Data on scandium-doped crystals: distance to the site's neighbours, substitution energy and density of states near the Fermi level

Below are the distance to the site's neighbours, substitution energy and density of states near the Fermi level of 7 scandium-doped crystals. All values come from PBEsol calculations run in GPAW.

```
crystal  crystal structure                      defect  mean distance to neighbours (Å)  substitution energy (eV)  DOS within 0.4 eV of the Fermi level (states/eV per atom)
HfC              rock salt  Sc-doped, cell of 32 atoms                             2.32                      1.04                                                      0.153
TiSi2                 Fddd  Sc-doped, cell of 36 atoms                             2.71                      0.77                                                      0.383
SiGe2Sn                R3m  Sc-doped, cell of 32 atoms                             2.63                      0.50                                                      0.154
ZrGa3               I4/mmm  Sc-doped, cell of 36 atoms                             2.89                      0.23                                                      0.313
YZrHCl                 R3m  Sc-doped, cell of 28 atoms                             2.68                     -0.14                                                      0.874
Zr3Hf             P6_3/mmc  Sc-doped, cell of 24 atoms                             3.17                     -0.18                                                      0.993
VSiC2                  R3m  Sc-doped, cell of 28 atoms                             2.16                     -0.72                                                      0.409
```

Sc-doped HfC has the highest substitution energy, 1.04 eV, while Sc-doped VSiC2 has the lowest, -0.72 eV. The substitution energy and the density of states near the Fermi level tend to move in opposite directions: a higher substitution energy usually goes with a lower density of states near the Fermi level. Sc-doped TiSi2 departs from this pattern relative to Sc-doped SiGe2Sn. Its substitution energy is higher, 0.77 eV against 0.50 eV, while its density of states near the Fermi level is higher, 0.383 states/eV per atom against 0.154 states/eV per atom. The defects are in the neutral charge state, and their energies are given for exchange of atoms with the pure elements.